Results for crystals that contain aluminium: formation energy, mean nearest-neighbour distance and density

Entries: 12 crystals that contain aluminium. Columns: formation energy, mean nearest-neighbour distance and density, as calculated with PBEsol in VASP 6.6.1. The atomic mass column is taken from the formula and was not calculated.

| crystal | structure | formation energy (eV/atom) | mean nearest-neighbour distance (Å) | mean atomic mass (u) | density (g/cm³) |
|---|---|---|---|---|---|
| Al2InCu3O6 | C2/m | -1.7957 | 1.8850 | 38.0 | 5.7 |
| Li2AlCoO4 | C2/m | -2.2099 | 1.9401 | 20.5 | 4.3 |
| AlB3AsP3 | P3m1 | -0.1694 | 2.0313 | 28.4 | 3.4 |
| ScAlInN3 | P4mm | -0.9417 | 2.1378 | 38.1 | 5.8 |
| Al3Ga2As2P3 | R3m | -0.4483 | 2.3843 | 46.3 | 3.6 |
| Al3CoNi2 | P2/m | -0.6484 | 2.4534 | 42.9 | 6.1 |
| AlInSe3 | C2/m | -0.6006 | 2.5413 | 75.7 | 5.2 |
| AlGaIn6As8 | Pm | -0.2108 | 2.5664 | 86.6 | 5.4 |
| Al5Cu | Pmmn | 0.0126 | 2.6752 | 33.1 | 3.6 |
| Ti5Al10Co | P4mm | -0.4238 | 2.7030 | 35.5 | 3.9 |
| TaNbAl10 | R-3 | -0.2200 | 2.7366 | 45.3 | 4.7 |
| Al6In | C2/m | 0.0705 | 2.8457 | 39.5 | 3.7 |

- The mean nearest-neighbour distance is largest for Al6In and smallest for Al2InCu3O6, at 2.8457 Å and 1.8850 Å.
- Where the formation energy is higher, the mean nearest-neighbour distance is larger in most cases.
- Not every pair follows this. For AlB3AsP3 the formation energy is -0.1694 eV/atom, for AlInSe3 it is -0.6006 eV/atom, yet the mean nearest-neighbour distance of AlB3AsP3, at 2.0313 Å, is smaller than the 2.5413 Å of AlInSe3.
- Likewise, AlGaIn6As8 has a higher formation energy than Ti5Al10Co (-0.2108 eV/atom against -0.4238 eV/atom) while its mean nearest-neighbour distance (2.5664 Å) is smaller than that of Ti5Al10Co (2.7030 Å).